# Substitution energy and density of states near the Fermi level across point defects in crystals that contain selenium

Below you'll find substitution energy and density of states near the Fermi level for 10 point defects in crystals that contain selenium. These are calculated values. I used GPAW 26.7.0 with PBE+D3(BJ).

```
crystal	crystal structure	defect	substitution energy (eV)	DOS within 0.4 eV of the Fermi level (states/eV per atom)
TaSe2	CdI2 type	In-doped, −3% biaxial strain in the (0001) plane, cell of 27 atoms	3.120	0.50
ZrHfTiSe6	P3m1	Nb-doped, cell of 36 atoms	1.700	0.28
Pt2TeSeS2	P3m1	Cl-doped, cell of 24 atoms	0.438	0.34
TiSn2Se5S	Cm	Sb-doped, cell of 27 atoms	0.405	0.28
ZrSnTeSe3	P3m1	In-doped, cell of 24 atoms	0.200	0.28
Zr2Pt3Se8S2	P-3m1	Br-doped, cell of 45 atoms	0.123	0.21
Pt4Te3Se3S2	P3m1	P-doped, cell of 36 atoms	-0.127	0.30
HfTaSe4	P-6m2	I-doped, cell of 24 atoms	-0.168	0.54
TaMoSe2S2	P-6m2	Cl-doped, cell of 24 atoms	-0.476	0.30
NbMoSe3S	P3m1	Cl-doped, cell of 36 atoms	-0.573	0.34
```

For density of states near the Fermi level, I-doped HfTaSe4 is at the top with 0.54 states/eV per atom. Br-doped Zr2Pt3Se8S2 is at the bottom with 0.21 states/eV per atom. I looked for a relation between density of states near the Fermi level and substitution energy. In this table there isn't a clear one. Of these crystals, 3 contain tantalum. Their mean density of states near the Fermi level is 0.45 states/eV per atom, against 0.29 states/eV per atom for the rest.